# Films that contain oxygen: electron affinity, ionisation energy and minimum direct gap

AM05 calculations in SIESTA 5.4.2 gave the electron affinity, ionisation energy and minimum direct gap listed here for 10 films that contain oxygen. The crystal structures were relaxed beforehand with PBE.

| crystal | crystal structure | film | electron affinity (eV) | ionisation energy (eV) | minimum direct gap (eV) |
|---|---|---|---|---|---|
| ZrO2(100) | I4_1/amd | 8.1 Å | 2.97 | 6.61 | 4.00 |
| Li2PdO2(010) | Immm | 7.6 Å | 3.34 | 4.07 | 1.08 |
| MgO(110) | zinc blende | 6.5 Å | 2.36 | 5.27 | 3.15 |
| HfO2(010) | P2_1/c | 5.2 Å | 1.30 | 3.67 | 2.37 |
| NaAlO2(010) | Pna2_1 | 10.6 Å | 2.44 | 5.52 | 3.13 |
| MgZnO2(100) | C2/m | 12.9 Å | 2.64 | 4.95 | 2.44 |
| Zr3HfO8(001) | Immm | 6.9 Å | 3.61 | 7.21 | 3.61 |
| Ba2LaNbO6(010) | C2/m | 6.1 Å | 1.50 | 4.30 | 2.89 |
| TiO2(001) | Pnma | 13.6 Å | 3.80 | 6.19 | 2.60 |
| Al2O3(0001) | R-3c | 6.6 Å | 1.89 | 6.90 | 5.01 |

Broadly, minimum direct gap and ionisation energy rise together, so a larger minimum direct gap usually means a higher ionisation energy. Compare MgO(110) and TiO2(001): the minimum direct gap is 3.15 eV against 2.60 eV, so larger for MgO(110), but the ionisation energy of MgO(110), 5.27 eV, is lower than the 6.19 eV of TiO2(001). Of all entries, Zr3HfO8(001) has the highest ionisation energy, at 7.21 eV, while HfO2(010) has the lowest, at 3.67 eV.